Electron affinity and band gap of films with (010) faces

Calculations with r2SCAN in GPAW gave the electron affinity and band gap of 6 films with (010) faces shown in the table.

| crystal | crystal structure | film | electron affinity (eV) | band gap (eV) |
|---|---|---|---|---|
| CaH2(010) | Pnma | 8.9 Å | 0.929 | 3.76 |
| Al2PN(010) | Cm | 10.4 Å | 2.969 | 2.89 |
| HfO2(010) | P2_1/c | 5.2 Å | 1.601 | 2.41 |
| InAlN2(010) | Pna2_1 | 10.0 Å | 4.022 | 1.64 |
| ZnHg2Te3(010) | Imm2 | 20.0 Å | 4.436 | 0.74 |
| Cu2SnS3(010) | Cc | 11.6 Å | 4.695 | 0.30 |

The largest electron affinity in the table is that of Cu2SnS3(010) (4.695 eV), the smallest that of CaH2(010) (0.929 eV). Electron affinity and band gap tend to move in opposite directions across the table. Al2PN(010) departs from the tendency relative to HfO2(010): electron affinity 2.969 eV against 1.601 eV, band gap 2.89 eV against 2.41 eV. Its band gap is thus larger although its electron affinity is larger.